Table of maximum gap near the Fermi level and change in volume per atom for point defects in crystals that contain tungsten

Below are r2SCAN+rVV10 values of maximum gap near the Fermi level and change in volume per atom for 8 point defects in crystals that contain tungsten, all calculated with VASP 6.6.1.

| crystal | crystal structure | defect | max. gap near the Fermi level (eV) | change in volume (%) |
|---|---|---|---|---|
| W2Mo2Se7S | P3m1 | Ta-doped, cell of 36 atoms | 0.26 | 0.589 |
| WTeSe | P-6m2 | Mo-doped, cell of 24 atoms | 0.66 | 0.031 |
| W4TeSe7 | P3m1 | I-doped, cell of 36 atoms | 0.67 | 1.004 |
| W3MoSe8 | Pmm2 | 12.5% Br | 0.43 | 0.907 |
| W2SeS3 | P3m1 | 12.5% Ta | 0.53 | 0.541 |
| WMoSe2S2 | P-6m2 | As-doped, cell of 24 atoms | 0.75 | -0.120 |
| WMoTe4 | P-6m2 | Se-doped, cell of 24 atoms | 0.88 | -1.114 |
| WSe2 | P6_3/mmc | Pt-doped, cell of 24 atoms | 0.35 | 2.118 |

Across the table, a larger maximum gap near the Fermi level generally occurs with a smaller change in volume per atom. Compared with Ta-doped W2Mo2Se7S, I-doped W4TeSe7 has a larger maximum gap near the Fermi level (0.67 eV versus 0.26 eV) and yet a larger change in volume per atom (1.004 % versus 0.589 %). Of all entries, Se-doped WMoTe4 has the largest maximum gap near the Fermi level, at 0.88 eV, and Ta-doped W2Mo2Se7S the smallest maximum gap near the Fermi level, at 0.26 eV. The 3 crystals that contain tellurium have a mean maximum gap near the Fermi level of 0.74 eV, the others one of 0.46 eV.